Mean nearest-neighbour distance and formation energy of crystals of space group P31c

The table lists the mean nearest-neighbour distance and formation energy of 7 crystals of space group P31c, calculated with PET-OMat-S in UPET.

```
crystal       mean nearest-neighbour distance (Å)  formation energy (eV/atom)
Si3N4                                      1.7400                     −1.1648
Ge3N4                                      1.8507                     −0.1083
Zn3SiGe2C3S3                               2.0740                     −0.0320
Si3P4                                      2.2507                     −0.0245
Si3As4                                     2.3948                      0.1078
Sn3N4                                      2.0487                      0.2547
Si3Sb4                                     2.6320                      0.3003
```

The mean nearest-neighbour distance mostly increases with the formation energy, so a higher formation energy usually means a larger mean nearest-neighbour distance. A departure from this pattern appears for Sn3N4 and Si3P4. The formation energy is higher for Sn3N4 (0.2547 eV/atom) than for Si3P4 (−0.0245 eV/atom), yet the mean nearest-neighbour distance is smaller for Sn3N4 (2.0487 Å) than for Si3P4 (2.2507 Å). For the 3 crystals that contain nitrogen, the mean formation energy is −0.3395 eV/atom. The remaining crystals average 0.0879 eV/atom. Si3Sb4 shows the highest formation energy, 0.3003 eV/atom. At the other end, Si3N4 has the lowest formation energy, −1.1648 eV/atom.